Calculated distance to the site's neighbours and change in volume per atom for point defects in crystals that contain cobalt

For 16 point defects in crystals that contain cobalt I calculated the distance to the site's neighbours and change in volume per atom with CHGNet 0.3.0, using the chgnet package. The results are in the table.

```
crystal      crystal structure                      defect  mean distance to neighbours (Å)  change in volume (%)
Fe3CoNi8                  Pmmm                    12.5% Al                             2.52                  2.03
Co                         hcp                    2.78% Ti                             2.53                  0.09
Co3Ir                     Cmmm                    8.33% Zn                             2.61                  1.46
Fe9Co7                   Pm-3m                    11.1% Mn                             2.45                 -0.79
TiAlCo2                 P4/mmm                    12.5% Fe                             2.53                 -0.52
Fe3Co4Ni5                 Amm2  Cu-doped, cell of 24 atoms                             2.52                  0.41
ScCo2              cubic Laves                    12.5% Zr                             2.87                 -0.06
FeCoB2                   I-4m2                      25% Cu                             2.22                  1.64
Mn2FeCo3Ni6               Pmm2                    16.7% Li                             2.52                  0.74
FeCo                 CsCl type  Be-doped, cell of 32 atoms                             2.40                 -0.71
MnCo2Ge                Heusler                    12.5% Ni                             2.50                  0.20
CoPdO2                    R-3m                    14.3% Fe                             1.97                 -0.30
CoAgO2                P6_3/mmc                      25% Zn                             2.04                  3.62
CoNiSi            half-Heusler  Al-doped, cell of 24 atoms                             2.45                  1.28
AlCo                 CsCl type                      25% Zn                             2.47                 -0.03
GaFeCo2                Heusler  Si-doped, cell of 32 atoms                             2.41                 -0.69
```

- In this set, knowing the distance to the site's neighbours of a crystal tells me little about its change in volume per atom.
- Similar distance to the site's neighbours does not mean similar change in volume per atom here: Fe3CoNi8 with 12.5% Al (2.52 Å, 2.03 %) and Co with 2.78% Ti (2.53 Å, 0.09 %).
- Of all entries, ScCo2 with 12.5% Zr comes out with the largest distance to the site's neighbours (2.87 Å). The smallest distance to the site's neighbours is that of CoPdO2 with 14.3% Fe, at 1.97 Å.